## Elastic constant C44, estimated Vickers hardness, elastic constant C33 and formation energy of crystals of space group P-4m2 that contain nitrogen

For 8 crystals of space group P-4m2 that contain nitrogen, the elastic constant C44, estimated Vickers hardness, elastic constant C33 and formation energy below were computed with PET-OMAD-S using UPET.

| crystal | C44 (GPa) | estimated Vickers hardness (GPa) | C33 (GPa) | formation energy (eV/atom) |
|---|---|---|---|---|
| GaIn3As2N2 | 34.89 | 4 | 114.8 | 0.04 |
| Ga2AsN | 64.77 | 9 | 177.9 | −0.17 |
| Ga4SbP2N | 49.77 | 6 | 119.0 | −0.18 |
| Ga2PN | 79.04 | 10 | 166.0 | −0.29 |
| Al2AsN | 64.98 | 8 | 163.9 | −0.61 |
| GaBN2 | 194.95 | 26 | 492.3 | −0.67 |
| Al2Ga3InN6 | 119.61 | 13 | 241.6 | −0.77 |
| GaAlN2 | 150.37 | 16 | 269.0 | −1.04 |

Of all entries, GaIn3As2N2 has the highest formation energy, at 0.04 eV/atom, while GaAlN2 has the lowest, at −1.04 eV/atom. The elastic constant C44 mostly falls as the formation energy rises: a higher formation energy tends to come with a lower elastic constant C44. Ga2AsN goes against this: its formation energy is higher than that of Ga4SbP2N (−0.17 eV/atom against −0.18 eV/atom), yet its elastic constant C44 is higher (64.77 GPa against 49.77 GPa). The 3 crystals that contain aluminium have a mean formation energy of −0.81 eV/atom, the others one of −0.25 eV/atom.